# Results for point defects in crystals that contain nitrogen: distance to the site's neighbours and change in volume per atom

The table below lists the distance to the site's neighbours and change in volume per atom of 12 point defects in crystals that contain nitrogen. All values were calculated with PET-MAD-S 1.6 in UPET.

```
crystal	crystal structure	defect	mean distance to neighbours (Å)	change in volume (%)
AlInSbN	R3m	Te-doped, cell of 28 atoms	2.7078	0.7
Hf6CN5	P2/m	8.33% Sb	2.3693	2.1
WN	WC type	S-doped, cell of 36 atoms	2.3292	2.7
Zr2CN	P4/mmm	8.33% Hf	2.3277	-0.4
Sc3GaN4	Pmmm	12.5% O	2.2707	0.0
NbN	WC type	12.5% Zn	2.2605	-1.5
Sc2AgGeN4	P-6m2	In-doped, cell of 32 atoms	2.2314	0.8
W2MoN3	R32	25% Ta	2.2078	1.3
TiN	rock salt	In-doped, cell of 32 atoms	2.2045	2.1
TaMo3N4	P-6m2	Nb-doped, cell of 32 atoms	2.1880	0.3
Ti2CN	P4/mmm	B-doped, cell of 32 atoms	2.1705	0.6
MoN	WC type	5.56% W	2.1540	0.0
```

The largest distance to the site's neighbours in the table belongs to Te-doped AlInSbN (2.7078 Å), and the smallest belongs to MoN with 5.56% W (2.1540 Å). The change in volume per atom does not follow the distance to the site's neighbours in any clear way across this set. The distance to the site's neighbours of In-doped TiN (2.2045 Å) is close to that of Nb-doped TaMo3N4 (2.1880 Å), but the change in volume per atom is clearly different, at 2.1 % against 0.3 %. Of the crystals in the table, 3 contain molybdenum. Their mean distance to the site's neighbours is 2.1833 Å, while the remaining crystals average 2.3191 Å.